### Calculated bulk modulus and Young's modulus of crystals that contain phosphorus

In what follows, 11 crystals that contain phosphorus are compared by their bulk modulus and Young's modulus, all calculated with MACE-MPA-0 in MACE.

| crystal | bulk modulus (GPa) | Young's modulus (GPa) |
|---|---|---|
| SrLiIn3P4 (P-43m) | 53.45 | 38.37 |
| Cd2GeSnAsP3 (Pm) | 53.50 | 39.76 |
| AlGa2Sb3As4P2 (Cm) | 50.57 | 55.40 |
| Ga3In2As3P2 (Cm) | 62.74 | 76.64 |
| Ga2In2AsP3 (Cmm2) | 69.56 | 84.70 |
| AlGaIn3P5 (Cm) | 78.19 | 92.31 |
| Al3GaIn3P7 (R3m) | 79.70 | 94.05 |
| Al5As4P (R3m) | 87.01 | 96.42 |
| Al3Ga2As3P2 (R3m) | 82.00 | 99.34 |
| ZrHfNiP (Pm) | 150.79 | 197.65 |
| Co4W4B2AsP (Pm) | 317.25 | 327.97 |

- With 327.97 GPa, Co4W4B2AsP has the highest Young's modulus in the table, and SrLiIn3P4 has the lowest, at 38.37 GPa.
- A higher bulk modulus is, for the most part, accompanied by a higher Young's modulus.
- For SrLiIn3P4, the bulk modulus of 53.45 GPa exceeds the 50.57 GPa of AlGa2Sb3As4P2, yet its Young's modulus is lower, 38.37 GPa against 55.40 GPa, contrary to the trend.